Below are the maximum atomic spin moment and degree of spin polarisation near the Fermi level of 15 crystals of space group Cmmm. These were computed, not measured. We used PBEsol as run in FLEUR. The geometries came from an earlier relaxation with PBE. No calculation was needed for the mean atomic mass. The formula fixed it.

| crystal | max. spin moment of an atom (μB) | degree of spin polarisation (%) | mean atomic mass (u) |
|---|---|---|---|
| Fe5Pt2Ru | 2.7 | 0.98 | 96.3 |
| Ni3Pt | 0.8 | 70.55 | 92.8 |
| Fe5CuPt2 | 2.8 | 57.25 | 91.6 |
| Fe5NiPt2 | 2.8 | 50.52 | 91.0 |
| Fe3Co2Pt | 2.9 | 70.26 | 80.1 |
| CoNi2Ru | 1.8 | 35.92 | 69.3 |
| Fe3Co2Pd | 2.9 | 72.14 | 65.3 |
| FeNi2 | 2.8 | 62.23 | 57.7 |
| FeCo | 2.6 | 63.95 | 57.4 |
| MnFe3Co2 | 2.6 | 26.66 | 56.7 |
| VBiN2F2 | 0.9 | 31.86 | 54.3 |
| TiTaO4 | 0.4 | 51.15 | 48.8 |
| AlFe2B2 | 1.3 | 7.50 | 32.1 |
| TiVO4 | 0.8 | 98.86 | 27.1 |
| LiFeH4 | 1.7 | 86.14 | 11.1 |

TiVO4 had the highest degree of spin polarisation near the Fermi level in the table, 98.86 %. Fe5Pt2Ru had the lowest, 0.98 %. We looked for a link between degree of spin polarisation near the Fermi level and mean atomic mass. The table showed none that was clear. Fe5NiPt2 and TiTaO4 had nearly the same degree of spin polarisation near the Fermi level, 50.52 % and 51.15 %. Their mean atomic mass differed clearly: 91.0 u against 48.8 u.